## Table: minimum direct gaps of crystals that contain gallium

This table holds the calculated minimum direct gaps of 10 crystals that contain gallium. The calculations were done in VASP at the r2SCAN+D3(BJ) level. All calculations start from structures relaxed beforehand with PBEsol. Keep in mind that the mean atomic mass comes from the chemical formula, not from the calculations.

| crystal | minimum direct gap (eV) | mean atomic mass (u) |
|---|---|---|
| GaAlN2 (Pmc2_1) | 3.560 | 31.18 |
| GaAlP2 (Cm) | 2.031 | 39.66 |
| Al2GaAsP2 (Cm) | 2.009 | 43.43 |
| GaInN2 (P-4m2) | 0.675 | 53.14 |
| Al5GaSb3As3 (Pm) | 0.933 | 66.22 |
| AlGa4As5 (I-4) | 1.290 | 68.05 |
| Al2GaInSe6 (R3) | 0.939 | 71.23 |
| GaCuSe2 (I-42d) | 0.519 | 72.80 |
| Al3GaSb4 (R3m) | 0.949 | 79.71 |
| Ga3SbAs2 (I-4m2) | 0.467 | 80.13 |

GaAlN2 has the largest minimum direct gap of all entries (3.560 eV), while Ga3SbAs2 has the smallest (0.467 eV). The minimum direct gap and the mean atomic mass tend to move in opposite directions: where the minimum direct gap is larger, the mean atomic mass is usually lower. This does not hold for Al3GaSb4 and GaInN2. The minimum direct gap of Al3GaSb4 is larger (0.949 eV against 0.675 eV), but its mean atomic mass of 79.71 u is higher than the 53.14 u of GaInN2. Among the entries, 7 crystals contain aluminium. Their minimum direct gap averages 1.673 eV, and that of the other crystals 0.554 eV.